# Crystals of space group P6_3/mmc: volume per atom, maximum zone-centre phonon frequency without LO shift and minimum optical phonon frequency

Each row of the table is one of 19 crystals of space group P6_3/mmc, and the columns give the volume per atom, maximum zone-centre phonon frequency without LO shift and minimum optical phonon frequency. All values come from calculations with r2SCAN+D3(BJ), run in the unnamed plane-wave code.

| crystal | volume per atom (Å³) | max. phonon at Γ, no LO shift (cm⁻¹) | min. optical phonon at Γ (cm⁻¹) |
|---|---|---|---|
| SrO | 20.09 | 325.47 | 125 |
| NaTaO2 | 10.68 | 683.62 | 63 |
| LiTaO2 | 9.34 | 704.63 | 58 |
| GaCuO2 | 10.77 | 776.89 | 52 |
| AlAgO2 | 10.88 | 816.53 | 45 |
| InCuO2 | 13.53 | 732.87 | 36 |
| VS2 | 17.46 | 444.87 | 33 |
| MoS2 | 17.90 | 476.24 | 32 |
| AlS | 21.72 | 505.69 | 27 |
| MoSe2 | 20.47 | 356.45 | 26 |
| WS2 | 17.97 | 444.40 | 26 |
| VSe2 | 20.39 | 359.06 | 24 |
| WSe2 | 20.52 | 311.22 | 22 |
| GaS | 21.56 | 366.83 | 22 |
| InS | 26.49 | 296.35 | 20 |
| TaS2 | 19.55 | 407.71 | 20 |
| GaSe | 24.59 | 310.68 | 18 |
| InSe | 29.68 | 228.44 | 17 |
| SnS2 | 22.74 | 373.04 | −116 |

As a general tendency, the maximum zone-centre phonon frequency without LO shift is lower where the volume per atom is larger. AlS and SrO go against this tendency. The volume per atom of AlS (21.72 Å³) is larger than that of SrO (20.09 Å³), yet its maximum zone-centre phonon frequency without LO shift (505.69 cm⁻¹) is higher than the maximum zone-centre phonon frequency without LO shift of SrO (325.47 cm⁻¹). AlAgO2 and LiTaO2 also go against the tendency. Of the two, AlAgO2 has the larger volume per atom (10.88 Å³ versus 9.34 Å³), and still its maximum zone-centre phonon frequency without LO shift is higher, with 816.53 cm⁻¹ for AlAgO2 against 704.63 cm⁻¹ for LiTaO2. Consider AlS 21.72 Å³, GaS 21.56 Å³, InS 26.49 Å³. Here a single element moves down its group, yet the volume per atom follows no single direction. In the phonon tables, a negative frequency is the usual way of writing an imaginary one. Such a value means that the structure is not stable in this form.